### Crystals of space group Cm and their calculated effective electron mass, mean nearest-neighbour distance and minimum direct gap

The table lists the effective electron mass, mean nearest-neighbour distance and minimum direct gap of 10 crystals of space group Cm, all calculated with PBEsol in VASP. Calculations of this kind cannot show whether each of these crystals can be made, and some of them exist only on paper.

```
crystal	electron mass (mₑ)	mean nearest-neighbour distance (Å)	minimum direct gap (eV)
CaMg2CdSe4	0.19	2.61	1.94
Cd4TeSeS2	0.07	2.58	0.38
Al6Sb3As2P	0.11	2.48	0.40
Ga4In2AsP5	0.10	2.40	0.51
Zn6TeSe3S2	0.11	2.39	1.06
YSc2In2N5	0.45	2.26	1.32
Be3Cd3SeS5	0.22	2.21	1.81
Sc2GaBiO6	1.15	2.04	2.39
Mg4CdO5	0.31	1.99	1.91
Zn6Al3GaO12	0.25	1.93	1.48
```

Sort by minimum direct gap and the effective electron mass mostly climbs along, though a few crystals step out of line. The trend fails for CaMg2CdSe4 and YSc2In2N5. CaMg2CdSe4 leads in minimum direct gap, 1.94 eV to 1.32 eV, and yet its effective electron mass of 0.19 mₑ is smaller than the 0.45 mₑ of YSc2In2N5.